# Crystals that contain silicon compared by band gaps

Calculations with PBEsol+D3(BJ) in GPAW 26.7.0 supplied the band gaps for the 15 crystals that contain silicon listed here. The crystal structures used here had previously been relaxed with PBEsol. Mean atomic masses follow from the chemical formulas and are therefore not computed quantities.

```
crystal	structure	band gap (eV)	mean atomic mass (u)
MgAg2SiTe4	Aem2	0.0	97.3
MgAg2SiTe4	Ama2	0.0	97.3
MgSiAs2	P3m1	0.0	50.6
SnGeSiC	Pmm2	0.0	57.9
SiGe4Sn3	P3m1	0.0	84.3
Mg2SiSnSb4	I-4	0.7	85.3
SiC	zinc blende	1.3	20.0
Cd2SiSnO6	R3	1.6	46.8
SnSiO4	Pmn2_1	2.0	35.1
SiC	P6_3mc	2.2	20.0
ZnSiS3	Cc	2.4	37.9
ZnSiN2	Pna2_1	3.4	30.4
SiGeN2O	Cc	3.9	28.9
Li2SiO3	Cmc2_1	5.2	15.0
SiO2	P4_12_12	5.6	20.0
```

Separating out the 5 crystals that contain oxygen gives an average band gap of 3.7 eV for this group and 1.0 eV for all others. A larger band gap usually goes along with a lower mean atomic mass, although the pattern is not strict. One departure from the rule concerns ZnSiS3 and SiC (zinc blende). Although ZnSiS3 has the larger band gap (2.4 eV, compared with 1.3 eV), its mean atomic mass of 37.9 u is higher than the 20.0 u of SiC (zinc blende).

As a rule, PBEsol+D3(BJ) yields band gaps that are somewhat smaller than the measured values.